The table below lists the Poisson's ratio and birefringence of 9 crystals that contain titanium. I calculated all values with PBE in VASP.

| crystal | Poisson's ratio | birefringence, extraordinary less ordinary index |
|---|---|---|
| HfTiSiGeO8 (I-4m2) | 0.31 | 0.06 |
| TiO2 (P3_121) | 0.40 | 0.04 |
| TiGeO3 (cubic perovskite) | 0.30 | 0.00 |
| CsRbTiCl6 (F-43m) | 0.29 | 0.00 |
| TiNiSi (half-Heusler) | 0.25 | 0.00 |
| Sr2ZrTiO6 (Fm-3m) | 0.25 | 0.00 |
| Ti4Co4SbAs3 (P-43m) | 0.27 | 0.00 |
| SrTiO3 (R3m) | 0.31 | −0.06 |
| TiSnPb2O6 (P4mm) | 0.32 | −0.10 |

The birefringence and Poisson's ratio columns show no clear relation to each other.